Using LDA+U in VASP, we calculated the band gap and maximum atomic spin moment of 7 crystals that contain manganese, and the results are collected in the table below. Each structure had first been relaxed with PBE, a separate method from that used for the calculations themselves. The figure for mean atomic mass is no product of the calculations: the formula fixes it.

```
crystal,band gap (eV),max. spin moment of an atom (μB),mean atomic mass (u)
MnFeS2O8 (C2/m),3.7,4.65,25.2
MnFeS2O8 (Amm2),3.5,4.65,25.2
MnSO4 (Cmcm),3.3,4.65,25.2
Li2MgMn3O8 (R-3m),1.5,3.08,23.6
Na2MgMn3O8 (R-3m),1.2,3.12,25.9
MnCd4Te5 (Imm2),0.5,4.52,114.3
MgMn3Cu2O8 (R-3m),0.2,3.24,31.7
```

The mean atomic mass and the band gap pull in opposite directions for most of these crystals, a higher mean atomic mass generally coming with a smaller band gap. The comparison of MnFeS2O8 (C2/m) with Li2MgMn3O8 goes against the trend. With 25.2 u to 23.6 u, MnFeS2O8 (C2/m) has the higher mean atomic mass, but with 3.7 eV to 1.5 eV, its band gap is the larger of the two. Of all the crystals here, MnFeS2O8 (C2/m) has the largest band gap, at 3.7 eV, and MgMn3Cu2O8 the smallest band gap, at 0.2 eV. The 3 crystals that contain sulfur have a mean band gap of 3.5 eV, against 0.8 eV for the rest.